The band gap and effective hole mass of 11 crystals that contain selenium were computed at the LDA level with SIESTA. The table below collects the results. The geometries had been relaxed with a different method, PBE, prior to these calculations. The mean atomic mass required no calculation. It was determined from the formula of each crystal.

```json
[
  {"crystal": "MgZnCdHgSe4 (Aem2)", "band gap (eV)": 0.58, "mean atomic mass (u)": 90, "hole mass (mₑ)": 0.16},
  {"crystal": "HgSnPb4Se6 (P-3m1)", "band gap (eV)": 0.32, "mean atomic mass (u)": 135, "hole mass (mₑ)": 0.23},
  {"crystal": "Y2CdSe4 (spinel)", "band gap (eV)": 0.47, "mean atomic mass (u)": 87, "hole mass (mₑ)": 0.30},
  {"crystal": "In4Te2SeS (Cm)", "band gap (eV)": 0.45, "mean atomic mass (u)": 103, "hole mass (mₑ)": 0.31},
  {"crystal": "Zn3Cd2SeS4 (R3m)", "band gap (eV)": 1.18, "mean atomic mass (u)": 63, "hole mass (mₑ)": 0.31},
  {"crystal": "Al2CdSe4 (spinel)", "band gap (eV)": 1.16, "mean atomic mass (u)": 69, "hole mass (mₑ)": 0.57},
  {"crystal": "NaGaSe2 (I4/mcm)", "band gap (eV)": 1.53, "mean atomic mass (u)": 63, "hole mass (mₑ)": 0.60},
  {"crystal": "Y2ZnSe4 (I-42m)", "band gap (eV)": 1.42, "mean atomic mass (u)": 80, "hole mass (mₑ)": 0.93},
  {"crystal": "Mg2Pb2TeSe3 (P3m1)", "band gap (eV)": 1.46, "mean atomic mass (u)": 103, "hole mass (mₑ)": 0.96},
  {"crystal": "Li3PSeS3 (Aem2)", "band gap (eV)": 2.35, "mean atomic mass (u)": 28, "hole mass (mₑ)": 1.20},
  {"crystal": "Rb4SeS4 (P-43m)", "band gap (eV)": 1.40, "mean atomic mass (u)": 61, "hole mass (mₑ)": 6.75}
]
```

Rb4SeS4 had the largest effective hole mass in the table (6.75 mₑ), and MgZnCdHgSe4 had the smallest effective hole mass (0.16 mₑ). Crystals with a larger effective hole mass mostly had a larger band gap as well. Against this tendency, the band gap of Rb4SeS4 (1.40 eV) was smaller than that of NaGaSe2 (1.53 eV), even though its effective hole mass was larger (6.75 mₑ against 0.60 mₑ).